The table below holds 12 crystals of 5 elements. Its columns give the formation energy and band gap. The values come from calculations with PBE in VASP 6.6.1. Mean atomic mass needs no calculation of the crystal. The formula fixes it.

| crystal | formation energy (eV/atom) | band gap (eV) | mean atomic mass (u) |
|---|---|---|---|
| Ge2Sn2TeSeS2 (Pmm2) | −0.2262 | 0.0 | 81.7 |
| Al4Ga2Sb3As2P (Pm) | −0.2775 | 0.4 | 66.1 |
| BaCaYAsO6 (F-43m) | −2.5276 | 3.4 | 43.7 |
| Ga2B2Sb2AsP (Pm) | 0.1706 | 0.0 | 63.8 |
| BaSrTiRuO6 (P4/nmm) | −2.4494 | 0.0 | 47.0 |
| AlGaInSbAs2 (Pmn2_1) | −0.2392 | 0.0 | 80.5 |
| CoNi2PdSi2Ge2 (Pm) | −0.4006 | 0.0 | 60.5 |
| BaSrMgWO6 (F-43m) | −2.7429 | 2.8 | 52.9 |
| Ba2SrCdFe2O6 (C2/m) | −1.8405 | 0.0 | 56.9 |
| ZnAl2Ga2CdO8 (C2/m) | −1.9653 | 1.6 | 35.7 |
| CsLaZrHfO6 (Amm2) | −3.1921 | 3.1 | 63.8 |
| Al4Ga4Si3GeO20 (P1) | −2.4551 | 3.5 | 27.0 |

The range of the formation energy runs from −3.1921 eV/atom for CsLaZrHfO6 to 0.1706 eV/atom for Ga2B2Sb2AsP. The band gap and the formation energy tend to move in opposite directions. A larger band gap mostly comes with a lower formation energy. One exception is Al4Ga2Sb3As2P against BaSrTiRuO6. Al4Ga2Sb3As2P has the larger band gap (0.4 eV against 0.0 eV). Yet its formation energy is higher: −0.2775 eV/atom against −2.4494 eV/atom. Among the crystals that contain oxygen, 7 in all, the mean formation energy is −2.4533 eV/atom. Among the remaining ones it is −0.1946 eV/atom.

One known trend applies. Band gaps from PBE are usually smaller than measured ones. Calculations of this kind do not show whether all of these crystals can be made. Some of them exist only on paper.